Table of maximum atomic spin moment, density of states near the Fermi level and mean nearest-neighbour distance for sheets that contain chromium

This table covers maximum atomic spin moment, density of states near the Fermi level and mean nearest-neighbour distance for 9 sheets that contain chromium. The numbers come from calculations. They were run in VASP with rev-vdW-DF2.

```
crystal            form  max. spin moment of an atom (μB)  DOS within 0.2 eV of the Fermi level (states/eV per atom)  mean nearest-neighbour distance (Å)
TaCrTe4    single layer                             2.676                                                      0.311                               2.7109
NbCrSe4        2 layers                             2.479                                                      0.429                               2.5118
CrSbS3     single layer                             2.874                                                      0.462                               2.4106
CrPt3Se8       2 layers                             2.729                                                      0.291                               2.5156
MnCrP2S6   single layer                             3.940                                                      0.224                               2.1499
NbCrTe4    single layer                             2.548                                                      0.506                               2.7192
TaCrSe4        2 layers                             2.592                                                      0.380                               2.5190
CrBiS2Br2  single layer                             2.951                                                      0.222                               2.5894
NbCrSe2S2      2 layers                             2.397                                                      0.443                               2.4286
```

The top value of the density of states near the Fermi level belongs to NbCrTe4: 0.506 states/eV per atom. The bottom value belongs to CrBiS2Br2: 0.222 states/eV per atom. The density of states near the Fermi level tends to go against the maximum atomic spin moment. Crystals whose maximum atomic spin moment is larger mostly have a density of states near the Fermi level that is lower. An exception is CrSbS3 compared with TaCrSe4. Its maximum atomic spin moment is larger: 2.874 μB versus 2.592 μB. Its density of states near the Fermi level is higher: 0.462 states/eV per atom versus 0.380 states/eV per atom.